# Point defects in crystals that contain titanium and their distance to the site's neighbours and density of states near the Fermi level

Here we collect the distance to the site's neighbours and density of states near the Fermi level of 9 point defects in crystals that contain titanium. The values come from calculations with PBEsol, run in VASP.

```
crystal	crystal structure	defect	mean distance to neighbours (Å)	DOS within 0.4 eV of the Fermi level (states/eV per atom)
TiWN2	P3m1	25% O	2.13	0.510
Ti5NbC3N3	Cm	16.7% Se	2.42	0.340
ZrTiCN	P4mm	Cl-doped, cell of 32 atoms	2.45	0.331
HfTi3Si4	Pm	8.33% Nb	2.64	0.380
Ti3TaSi4	Pmmm	Sc-doped, cell of 32 atoms	2.81	0.599
Ti2TaNbSi4	Pmmm	Ge-doped, cell of 32 atoms	2.82	0.511
TiSe2	–	14.3% Bi, sheet	2.84	0.206
TiTaAl6	Cmmm	In-doped, cell of 32 atoms	2.87	0.326
Ti2SiGe	P2/m	Sb-doped, +1.5% biaxial strain in the (001) plane, cell of 24 atoms	2.89	0.664
```

The density of states near the Fermi level and the distance to the site's neighbours show no clear relation in this table. Sb-doped Ti2SiGe has the highest density of states near the Fermi level in the table, 0.664 states/eV per atom. TiSe2 with 14.3% Bi has the lowest, 0.206 states/eV per atom.